### Table of c-axis lattice thermal conductivities at 300 K for crystals that contain indium

The c-axis lattice thermal conductivities at 300 K shown here for 16 crystals that contain indium come from PET-OMat-S calculations run in UPET 0.3.1. The mean atomic mass is taken from the formula rather than from the calculations.

```
crystal      structure  mean atomic mass (u)  c-axis lattice thermal conductivity at 300 K (W/(m K))
GaIn3N4           P3m1                    59                                                      41
Al3GaIn2P6        P3m1                    47                                                      14
Al3GaIn2N6        P3m1                    39                                                      29
Ga3InAs2P2        P3m1                    67                                                       9
Al3GaIn2As6       P3m1                    69                                                       8
AlGaInN3          P3m1                    42                                                      50
Al2InSb3          P3m1                    89                                                       9
AlGa2In2P5       I-4m2                    55                                                      20
Ga3In5Sb8        I-4m2                   110                                                       8
MgAlInO4           R3m                    33                                                      11
ScInN2            P3m1                    47                                                      45
Al2InAs3          P3m1                    66                                                      12
Al2InAsP2         P3m1                    51                                                      19
In2S3           I4_1md                    65                                                       2
InBi          wurtzite                   162                                                       6
Al3GaIn2Sb6       P3m1                    93                                                       6
```

- At 50 W/(m K), the c-axis lattice thermal conductivity at 300 K of AlGaInN3 is the highest c-axis lattice thermal conductivity at 300 K here. The lowest c-axis lattice thermal conductivity at 300 K is that of In2S3, at 2 W/(m K).
- Crystals with a higher c-axis lattice thermal conductivity at 300 K tend to have a lower mean atomic mass.
- GaIn3N4 and MgAlInO4 go against the trend. With 41 W/(m K) against 11 W/(m K), GaIn3N4 has the higher c-axis lattice thermal conductivity at 300 K, yet its mean atomic mass of 59 u is higher than the 33 u of MgAlInO4.
- On average, the c-axis lattice thermal conductivity at 300 K is 41 W/(m K) for the 4 crystals that contain nitrogen and 10 W/(m K) for the rest.